## Effective electron mass and band gap of crystals of three elements: calculated values

We calculated the effective electron mass and band gap of 10 crystals of three elements using PBE as implemented in VASP 6.6.1. The table below collects the values.

```json
[
  {"crystal": "GaB4P5", "structure": "Cm", "electron mass (mₑ)": 0.310, "band gap (eV)": 0.50},
  {"crystal": "InAlN2", "structure": "P-6m2", "electron mass (mₑ)": 0.128, "band gap (eV)": 0.65},
  {"crystal": "Ag3BrCl2", "structure": "Immm", "electron mass (mₑ)": 0.239, "band gap (eV)": 0.80},
  {"crystal": "Zn4HgS5", "structure": "R3m", "electron mass (mₑ)": 0.136, "band gap (eV)": 0.84},
  {"crystal": "MgTiO3", "structure": "I4/mcm", "electron mass (mₑ)": 0.808, "band gap (eV)": 2.14},
  {"crystal": "KCO2", "structure": "Pbam", "electron mass (mₑ)": 1.481, "band gap (eV)": 2.75},
  {"crystal": "CsCdF3", "structure": "cubic perovskite", "electron mass (mₑ)": 0.411, "band gap (eV)": 3.24},
  {"crystal": "Na5I2Cl3", "structure": "C2/m", "electron mass (mₑ)": 0.347, "band gap (eV)": 3.45},
  {"crystal": "Sc3InO6", "structure": "Pc", "electron mass (mₑ)": 0.576, "band gap (eV)": 3.61},
  {"crystal": "Zr3GeO8", "structure": "C222", "electron mass (mₑ)": 1.691, "band gap (eV)": 3.62}
]
```

Crystals with a larger effective electron mass mostly had a larger band gap as well. Not every pair followed this tendency. MgTiO3 had the larger effective electron mass (0.808 mₑ against 0.347 mₑ for Na5I2Cl3), yet its band gap was smaller: 2.14 eV against 3.45 eV. The expected order also failed to hold for GaB4P5 and Zn4HgS5. It was GaB4P5 that had the larger effective electron mass, 0.310 mₑ against 0.136 mₑ, but the band gap of GaB4P5 was smaller, 0.50 eV against 0.84 eV for Zn4HgS5. Among the 4 crystals that contain oxygen, the effective electron mass averaged 1.139 mₑ, against 0.262 mₑ among the rest. The largest effective electron mass belonged to Zr3GeO8 (1.691 mₑ), the smallest to InAlN2 (0.128 mₑ).

As is typical for PBE, the calculated band gaps tended to fall below measured values.